We calculated the volume per atom and formation energy for 12 crystals that contain lithium and collected the results in the table below. The method was MACE-MPA-0, and the program was MACE 0.3.16. The mean atomic mass depended only on the formula, so it was not part of the calculated results.

<table>
<tr><th>crystal</th><th>structure</th><th>volume per atom (Å³)</th><th>mean atomic mass (u)</th><th>formation energy (eV/atom)</th></tr>
<tr><td>KLiTaNbO6</td><td>C2</td><td>14.606</td><td>41.59</td><td>-2.67</td></tr>
<tr><td>Li2TaSbO6</td><td>R3</td><td>10.839</td><td>41.26</td><td>-2.34</td></tr>
<tr><td>Li8SiSnO8</td><td>Amm2</td><td>10.290</td><td>18.35</td><td>-2.21</td></tr>
<tr><td>LiGaO2</td><td>Fd-3m</td><td>9.040</td><td>27.17</td><td>-2.11</td></tr>
<tr><td>Li2NbSbO6</td><td>P4/mmm</td><td>12.481</td><td>32.45</td><td>-2.04</td></tr>
<tr><td>LiAsO3</td><td>R-3</td><td>10.115</td><td>25.97</td><td>-1.72</td></tr>
<tr><td>Li2MnCl4</td><td>I4/mmm</td><td>20.122</td><td>30.09</td><td>-1.59</td></tr>
<tr><td>Li4TiS4</td><td>I-42m</td><td>21.262</td><td>22.65</td><td>-1.33</td></tr>
<tr><td>Li5PO</td><td>F-43m</td><td>15.192</td><td>11.67</td><td>-0.72</td></tr>
<tr><td>Li4Au2SnPb</td><td>R3m</td><td>18.081</td><td>93.45</td><td>-0.47</td></tr>
<tr><td>LiPd4Bi2P</td><td>P4/mmm</td><td>24.602</td><td>110.19</td><td>-0.26</td></tr>
<tr><td>LiGa2Ag</td><td>P2/m</td><td>16.458</td><td>63.56</td><td>-0.19</td></tr>
</table>

- The volume per atom and the formation energy tended to move together. Crystals whose volume per atom was larger mostly had a formation energy that was higher.
- The trend did not hold for every pair. KLiTaNbO6 had the larger volume per atom (14.606 Å³ against 10.115 Å³), yet its formation energy (-2.67 eV/atom) was lower than that of LiAsO3 (-1.72 eV/atom).
- The tendency did not hold for Li4TiS4 and LiGa2Ag either. Although Li4TiS4 had a larger volume per atom (21.262 Å³, compared with 16.458 Å³ for LiGa2Ag), its formation energy (-1.33 eV/atom) was lower than that of LiGa2Ag (-0.19 eV/atom).
- We split the table into two groups. The 7 crystals that contain oxygen had a mean volume per atom of 11.795 Å³, and the rest had a mean of 20.105 Å³.